# Exercise: formation energy, band gap and volume per atom for a set of crystals that contain gallium

The formation energy, band gap and volume per atom of 13 crystals that contain gallium appear in the table that follows. They come from calculations with PBEsol, carried out in VASP. The mean atomic mass listed here is fixed by the formula and is not part of the computed data. Band gaps obtained with PBEsol tend to be smaller than the measured gaps.

```
crystal             formation energy (eV/atom)  band gap (eV)  volume per atom (Å³)  mean atomic mass (u)
GaAlSb2 (Ima2)                         −0.1110          0.350                 28.95                  85.1
Al2GaBAs3N (Amm2)                      −0.2881          0.000                 17.19                  46.7
V2Mn3Ga2Co (R3m)                       −0.3062          0.000                 11.58                  58.1
AlGa3As2N2 (P-4m2)                     −0.4097          0.000                 15.88                  51.8
Hf4AlGa3 (Pmmm)                        −0.4221          0.000                 17.81                 118.8
AlGa4P5 (I-4)                          −0.4376          1.482                 20.18                  46.1
YTiGa (P4/nmm)                         −0.4398          0.000                 20.93                  68.8
AlGaIn2N4 (P1)                         −0.4496          0.529                 13.14                  47.8
CaGa2As2 (P2_1/c)                      −0.5581          0.895                 22.09                  65.9
Ga2CdSe4 (P-42m)                       −0.5666          1.001                 25.32                  81.1
Sc4AlGa3N8 (Cm)                        −1.2475          0.704                 10.18                  33.0
Ga4SiSnO10 (Amm2)                      −2.0100          2.271                 11.02                  36.6
VAl6GaO12 (R3)                         −2.8608          0.000                  8.90                  23.7
```

Crystals with a larger volume per atom tend, on the whole, to have a higher mean atomic mass as well. Compare AlGa4P5 with V2Mn3Ga2Co: AlGa4P5 has the larger volume per atom, 20.18 Å³ as against 11.58 Å³, and yet its mean atomic mass (46.1 u) is lower than that of V2Mn3Ga2Co (58.1 u). At one end of the range of volumes per atom stands GaAlSb2, with 28.95 Å³. At the other end is VAl6GaO12, with 8.90 Å³.